For 6 crystals of space group P3m1 that contain nitrogen, the lattice thermal conductivity at 300 K and volume per atom were calculated with PET-MAD-S 1.6, using UPET 0.3.1, and are given below.

| crystal | lattice thermal conductivity at 300 K (W/(m K)) | volume per atom (Å³) |
|---|---|---|
| Al3InN4 | 96.72 | 11.647 |
| GaAl3N4 | 140.30 | 10.659 |
| GaIn5N6 | 49.29 | 14.861 |
| AlBPN | 193.85 | 11.485 |
| ScAl3N4 | 89.37 | 11.377 |
| AlIn3N4 | 54.89 | 14.225 |

- In most cases, a higher lattice thermal conductivity at 300 K went with a smaller volume per atom.
- The tendency did not hold for Al3InN4 and ScAl3N4. Al3InN4 had a lattice thermal conductivity at 300 K of 96.72 W/(m K) and a volume per atom of 11.647 Å³, while ScAl3N4 had 89.37 W/(m K) and 11.377 Å³, so the higher lattice thermal conductivity at 300 K came with the larger volume per atom.
- Of the crystals in the table, 3 contain indium. Their volume per atom averaged 13.578 Å³, whereas the others averaged 11.174 Å³.